Here are 12 crystals that contain iron with their volume per atom, minimum optical phonon frequency and shear modulus. Every value comes from an EAM calculation in LAMMPS 22 Jul 2025.

```
crystal             volume per atom (Å³)  min. optical phonon at Γ (cm⁻¹)  shear modulus (GPa)
Fe4Ni3 (C2/m)                     11.269                            96.35                   81
Fe7Co (C2/m)                      11.647                            81.16                   78
Fe3CoPt8 (P2/m)                   13.575                            56.14                   74
Fe9CoPd2 (P4/mmm)                 12.064                           104.58                   71
Fe3Co2 (I4/mmm)                   11.432                           169.47                   71
Fe3Co2 (C2/m)                     11.420                           177.66                   71
Fe2CoNi8Pt (Amm2)                 11.133                            67.67                   70
Fe3CoNi8 (P2/m)                   11.116                            81.48                   68
Fe2Ni5Pt (Pmmm)                   11.294                           111.58                   63
FeAuPd6 (P4/mmm)                  14.636                            86.84                   49
Fe5Co2Pd3 (P4/mmm)                12.578                            60.14                   48
FeNi3Pt (I4mm)                    11.557                            96.05                   44
```

Fe4Ni3 has the highest shear modulus in the table, 81 GPa, while FeNi3Pt has the lowest, 44 GPa. In this table, shear modulus and volume per atom show no clear relation. Split the table: the 3 crystals that contain palladium average 56 GPa in shear modulus, the remaining ones 69 GPa.